### Crystals of space group P-3m1 that contain nitrogen: density of states near the Fermi level and lattice parameter a

For this part of the report, 6 crystals of space group P-3m1 that contain nitrogen were calculated with LDA in CP2K, and their density of states near the Fermi level and lattice parameter a are given in the table. The mean atomic mass in the table was not a result of the calculations but followed directly from the formula of each crystal.

```
crystal  DOS within 0.2 eV of the Fermi level (states/eV per atom)  mean atomic mass (u)   a (Å)
B2PN                                                           0.3                  16.7  2.6015
Al2PN                                                          0.3                  24.7  2.9473
Ga2PN                                                          0.3                  46.1  3.0760
FeBN2                                                          0.3                  23.7  2.5992
In2PN                                                          0.4                  68.7  3.3777
VMoN2                                                          0.5                  43.7  2.7676
```

Crystals with a higher mean atomic mass tended to have a larger lattice parameter a as well. The trend was broken by FeBN2 and B2PN: although the mean atomic mass of FeBN2 (23.7 u) was higher than that of B2PN (16.7 u), its lattice parameter a (2.5992 Å) was smaller than that of B2PN (2.6015 Å). Going down the group in the series B2PN 2.6015 Å, Al2PN 2.9473 Å, Ga2PN 3.0760 Å, In2PN 3.3777 Å, the lattice parameter a rose each time.